For this exercise we took 11 crystals of four elements and calculated their volume per atom and density with PBEsol+D3, using SIESTA 5.4.2. The results are in the table.

| crystal | volume per atom (Å³) | density (g/cm³) |
|---|---|---|
| AlInHgTe4 (I-4) | 31.869 | 6.3 |
| In4Te2SeS (P3m1) | 31.332 | 5.5 |
| GaIn3Bi2As2 (P-4m2) | 31.294 | 6.5 |
| GaIn3Sb2As2 (P-4m2) | 29.858 | 5.6 |
| Al4SbAsP2 (R3m) | 22.981 | 3.3 |
| Zn4CdSe4S (Imm2) | 22.624 | 5.3 |
| AlGaCu2Se4 (I-4) | 21.405 | 5.2 |
| Mg3Zn3Se4O2 (R32) | 19.274 | 4.4 |
| Ga6AsP4N (P1) | 18.799 | 4.6 |
| SrGaSiH (P3m1) | 17.872 | 4.3 |
| NaAgCO3 (P6_3/mmc) | 11.947 | 4.4 |

As a rule, a larger volume per atom went along with a higher density in this table. The rule was a tendency, and it had exceptions. Not all crystals followed this. Compared with Ga6AsP4N, Al4SbAsP2 had a larger volume per atom, 22.981 Å³ against 18.799 Å³, and still a lower density, 3.3 g/cm³ against 4.6 g/cm³. We used a simple rule for density. It is the mean atomic mass divided by the volume per atom, and if the mass is in u and the volume in Å³, multiplying by 1.6605 converts the result to g/cm³. A close look at Al4SbAsP2 and Zn4CdSe4S was useful. Their volume per atom was almost equal, 22.981 Å³ and 22.624 Å³, yet the density was 3.3 g/cm³ for Al4SbAsP2 and 5.3 g/cm³ for Zn4CdSe4S.